For 9 crystals of space group P4_12_12, the density and mean nearest-neighbour distance given below were calculated at the MACE-MPA-0 level using MACE. Mean atomic mass is included as a quantity fixed by the formula, independent of the calculations.

| crystal | density (g/cm³) | mean nearest-neighbour distance (Å) | mean atomic mass (u) |
|---|---|---|---|
| TeO2 | 5.5 | 1.9078 | 53.20 |
| GeSe2 | 4.5 | 2.3801 | 76.86 |
| LiGaO2 | 3.8 | 1.8861 | 27.17 |
| GeO2 | 3.6 | 1.7627 | 34.88 |
| ZnP4 | 3.4 | 2.2614 | 37.86 |
| CO2 | 3.0 | 1.3715 | 14.67 |
| GeS2 | 3.0 | 2.2305 | 45.58 |
| LiScO2 | 2.6 | 1.9841 | 20.97 |
| LiAlO2 | 2.5 | 1.8276 | 16.48 |

As a rule, though not without exception, the crystals with a higher mean atomic mass also show a larger mean nearest-neighbour distance. The tendency does not hold for TeO2 and ZnP4. Although TeO2 has a higher mean atomic mass (53.20 u, against 37.86 u for ZnP4), its mean nearest-neighbour distance of 1.9078 Å is smaller than the 2.2614 Å of ZnP4. A further exception concerns GeO2 and LiScO2. GeO2 has the higher mean atomic mass (34.88 u against 20.97 u), yet its mean nearest-neighbour distance (1.7627 Å) is smaller than that of LiScO2 (1.9841 Å). Among the crystals listed, GeSe2 has the largest mean nearest-neighbour distance (2.3801 Å) and CO2 the smallest (1.3715 Å).